Formation energy and mean nearest-neighbour distance of crystals of space group C2/m

Below you will find 6 crystals of space group C2/m, each with its formation energy and mean nearest-neighbour distance as calculated in UPET with PET-OMAD-S.

```
crystal	formation energy (eV/atom)	mean nearest-neighbour distance (Å)
Ta2H	-0.1512	1.92
SrCaZn4P4	-0.7082	2.52
HfTi3N4	-1.9405	2.10
Sc6As2S	-1.1647	2.61
AlBP2	-0.2109	2.01
TaCd2N3	-0.2321	2.17
```

As a rough guide, the crystals whose formation energy is higher are mostly the ones whose mean nearest-neighbour distance is smaller. An example that does not fit is SrCaZn4P4, whose formation energy of -0.7082 eV/atom is higher than the -1.9405 eV/atom of HfTi3N4, while its mean nearest-neighbour distance, at 2.52 Å, is larger than the 2.10 Å of HfTi3N4. Of the crystals in the table, Sc6As2S has the largest mean nearest-neighbour distance (2.61 Å) and Ta2H the smallest mean nearest-neighbour distance (1.92 Å).